Results for crystals of space group Pm-3m: density of states near the Fermi level, lattice parameter a and formation energy

Below are calculated values of the density of states near the Fermi level, lattice parameter a and formation energy for 10 crystals of space group Pm-3m. The method is MS2, and the program is VASP.

```
crystal  DOS within 0.2 eV of the Fermi level (states/eV per atom)   a (Å)  formation energy (eV/atom)
Y3ScO                                                          1.3  4.8613                      -1.179
Ca3GeN                                                         0.7  4.7786                      -0.738
Y3InO                                                          0.6  4.7550                      -1.550
Y3AlO                                                          0.6  4.7103                      -1.461
Y3GaO                                                          0.6  4.6708                      -1.504
Ta3VC4                                                         0.4  4.3913                      -0.514
Ta3MoC4                                                        0.4  4.4259                      -0.377
TiTa3C4                                                        0.3  4.4203                      -0.709
ZrTa3C4                                                        0.3  4.5005                      -0.669
Zr4C3N                                                         0.2  4.6663                      -1.213
```

The density of states near the Fermi level and the lattice parameter a tend to rise together. Where the density of states near the Fermi level is higher, the lattice parameter a is mostly larger too. The tendency fails for Ta3VC4 and Zr4C3N. Of the two, Ta3VC4 has the higher density of states near the Fermi level, with 0.4 states/eV per atom against 0.2 states/eV per atom. But the lattice parameter a of Ta3VC4 is smaller: 4.3913 Å against 4.6663 Å. At the top of the range in density of states near the Fermi level stands Y3ScO, with 1.3 states/eV per atom. At the bottom stands Zr4C3N, with 0.2 states/eV per atom.